Calculated density of states near the Fermi level, mean nearest-neighbour distance and work function for films with (100) faces

The density of states near the Fermi level, mean nearest-neighbour distance and work function of 8 films with (100) faces were computed at the PBEsol level with VASP. The table below collects the results.

```
crystal	crystal structure	film	DOS within 0.2 eV of the Fermi level (states/eV per atom)	mean nearest-neighbour distance (Å)	work function (eV)
NaZnSb(100)	–	11 Å, Na at the surface	0.1	2.822	3.6
TiPt(100)	Pmma	11.4 Å	1.0	2.647	4.1
WMo5(100)	C2/m	11.5 Å	0.8	2.606	4.2
Pt2SiGe(100)	Pmma	9.8 Å	0.2	2.448	4.8
Co2Sb(100)	P4/nmm	5.6 Å	1.3	2.434	4.6
Ni3Cu4(100)	C2/m	4.1 Å	1.2	2.409	4.8
FeCoNi3(100)	–	7 Å, Co at the surface	1.4	2.388	4.7
CrP2(100)	C2/m	7.1 Å	0.6	2.296	4.7
```

The calculated mean nearest-neighbour distance was largest for NaZnSb(100) (2.822 Å) and smallest for CrP2(100) (2.296 Å). Mean nearest-neighbour distance and work function tended to move in opposite directions: where the mean nearest-neighbour distance was larger, the work function was mostly smaller. Pt2SiGe(100) was an exception when compared with FeCoNi3(100). Its mean nearest-neighbour distance was larger, 2.448 Å against 2.388 Å, and yet its work function was larger, 4.8 eV against 4.7 eV.